The table below covers 12 point defects in crystals that contain aluminium. The density of states near the Fermi level and defect formation energy in it were calculated with PBEsol, using VASP.

| crystal | crystal structure | defect | DOS within 0.4 eV of the Fermi level (states/eV per atom) | defect formation energy (eV) |
|---|---|---|---|---|
| TiTaAl6 | P4/mmm | Al vacancy (next to 8 Al and 4 Ta), cell of 31 atoms | 0.4 | 2.38 |
| Ti3AlO6 | R3 | Ti vacancy (site 1 of 3), cell of 39 atoms | 0.5 | 1.87 |
| NbAlCuRu | Pmmm | Ru vacancy, cell of 31 atoms | 0.6 | 1.76 |
| AlCuTe2 | P-3m1 | Te-on-Cu antisite, cell of 36 atoms | 0.2 | 1.24 |
| Al3In | I4/mmm | C interstitial, cell of 37 atoms | 0.4 | 0.98 |
| TiNbAl6 | C2/m | Ti-on-Al antisite (next to 8 Al, 3 Nb and 1 Ti), cell of 24 atoms | 0.4 | 0.90 |
| AlInSbN | P3m1 | Al-on-Sb antisite, cell of 36 atoms | 0.2 | 0.79 |
| SrAl2Si2 | P-3m1 | Si-on-Al antisite, cell of 30 atoms | 0.2 | 0.49 |
| Al2Ga2PdGe | R3m | Ga-on-Al antisite (10-fold site), cell of 24 atoms | 0.3 | 0.25 |
| Ti2TaAl5 | P4/mmm | Al-on-Ta antisite, cell of 32 atoms | 0.5 | -0.04 |
| TiAl2 | Pmmn | Al-on-Ti antisite, cell of 24 atoms | 0.7 | -0.46 |
| Al2CoIr | P4/mmm | Ir-on-Co antisite, cell of 32 atoms | 0.3 | -0.58 |

So here the defect formation energy doesn't follow the density of states near the Fermi level in any obvious way. The defect formation energy spans from -0.58 eV for the Ir-on-Co antisite in Al2CoIr up to 2.38 eV for the Al vacancy in TiTaAl6.

These are neutral defects. Their energies are given for exchanging atoms with the pure elements.